**Results for crystals that contain germanium: minimum direct gap, formation energy and volume per atom**

For 8 crystals that contain germanium I computed the minimum direct gap, formation energy and volume per atom with PBE+rVV10L in VASP 6.6.1. The table gives the results. Only the mean atomic mass is not a calculated quantity here, since it follows from the formula.

| crystal | structure | minimum direct gap (eV) | formation energy (eV/atom) | volume per atom (Å³) | mean atomic mass (u) |
|---|---|---|---|---|---|
| Hf3GeO8 | C2/m | 2.32 | -3.0887 | 11.85 | 61.3 |
| Zr3GeO8 | C2/m | 2.17 | -2.9844 | 12.13 | 39.5 |
| Si3GeO8 | C2/m | 3.62 | -2.4554 | 8.38 | 23.7 |
| GeSn3O8 | C2/m | 0.68 | -1.7142 | 11.74 | 46.4 |
| Si5GeN8 | I-4 | 3.70 | -0.9166 | 10.00 | 23.2 |
| Ge2N2O | Cmc2_1 | 2.80 | -0.5955 | 14.00 | 37.9 |
| Si5Ge | P3m1 | 1.33 | 0.0146 | 20.83 | 35.5 |
| Si3Ge4Sn | P-43m | 0.16 | 0.0694 | 23.69 | 61.7 |

Most crystals with a larger volume per atom have a smaller minimum direct gap. One exception is Ge2N2O: its volume per atom is larger than that of GeSn3O8 (14.00 Å³ against 11.74 Å³), yet its minimum direct gap is larger (2.80 eV against 0.68 eV).